### Table of formation energy and Young's modulus for crystals of space group Cm that contain bromine

For 6 crystals of space group Cm that contain bromine, the formation energy and Young's modulus were calculated with PBE+D3(BJ) using VASP, and the results are collected below.

```
crystal	formation energy (eV/atom)	Young's modulus (GPa)
NbSeSBr2	-0.95	39
Mg4I3Br5	-1.59	26
Mg4I5Br3	-1.49	26
HgPBr	-0.07	18
Be2BrCl3	-1.40	17
Be2Br3Cl	-1.25	16
```

No clear trend connects formation energy with Young's modulus in this set.